**Crystals that contain lutetium and their calculated shear modulus, density of states near the Fermi level, Debye temperature and elastic constant C12**

Calculations with r2SCAN in VASP give the shear modulus, density of states near the Fermi level, Debye temperature and elastic constant C12 listed below for 8 crystals that contain lutetium.

| crystal | structure | shear modulus (GPa) | DOS within 0.2 eV of the Fermi level (states/eV per atom) | elastic Debye temperature (K) | C12 (GPa) |
|---|---|---|---|---|---|
| LuCuO3 | cubic perovskite | 93.55 | 0.19 | 487.3 | 121.8 |
| Lu3TlC | Pm-3m | 81.96 | 0.08 | 315.3 | 34.3 |
| LuH2 | fluorite | 73.63 | 0.18 | 421.6 | 62.2 |
| LuAl2 | cubic Laves | 72.07 | 0.56 | 404.8 | 37.4 |
| LuS | rock salt | 49.40 | 0.41 | 292.3 | 27.0 |
| LuGa3 | Cu3Au type | 47.24 | 0.36 | 292.0 | 51.4 |
| LuAu | CsCl type | 46.05 | 0.46 | 214.6 | 79.3 |
| LuAg | CsCl type | 33.35 | 0.52 | 210.4 | 67.4 |

Among these crystals, the density of states near the Fermi level of LuAl2 is the highest, at 0.56 states/eV per atom. That of Lu3TlC is the lowest, at 0.08 states/eV per atom. The density of states near the Fermi level broadly runs against the shear modulus: where the shear modulus is higher, the density of states near the Fermi level is mostly lower. An exception is found in LuAl2 and LuGa3: although the shear modulus of LuAl2 is higher (72.07 GPa against 47.24 GPa), its density of states near the Fermi level is higher than that of LuGa3 (0.56 states/eV per atom against 0.36 states/eV per atom).